# Mean nearest-neighbour distance, electron affinity and band gap of films with (110) faces that contain arsenic

The table below gives mean nearest-neighbour distance, electron affinity and band gap for 8 films with (110) faces that contain arsenic, all calculated with r2SCAN using VASP.

```
crystal       crystal structure                    film  mean nearest-neighbour distance (Å)  electron affinity (eV)  band gap (eV)
Al2AsP(110)              Pmn2_1                   6.8 Å                               2.3293                     3.8          2.058
GaAs(110)           zinc blende                   4.0 Å                               2.3900                     3.6          1.883
MgSiAs2(110)              I-42d                   8.4 Å                               2.3800                     4.3          1.107
InAs(110)           zinc blende                  10.8 Å                               2.6303                     4.1          0.957
CdGeAs2(110)              I-42d                   8.4 Å                               2.4619                     4.4          0.809
BeSiAs2(110)              I-42d                  15.1 Å                               2.2670                     4.8          0.643
BAs(110)            zinc blende                  16.9 Å                               2.0527                     4.7          0.550
Al3As2N(110)                  –  12 Å, N at the surface                               2.1917                     4.5          0.251
```

Of all entries, Al2AsP(110) has the largest band gap, at 2.058 eV, and Al3As2N(110) has the smallest, at 0.251 eV. Sorting by electron affinity puts the crystals roughly, but not exactly, in order of falling band gap. One exception is BeSiAs2(110): its electron affinity is larger than that of Al3As2N(110) (4.8 eV against 4.5 eV), yet its band gap is larger (0.643 eV against 0.251 eV).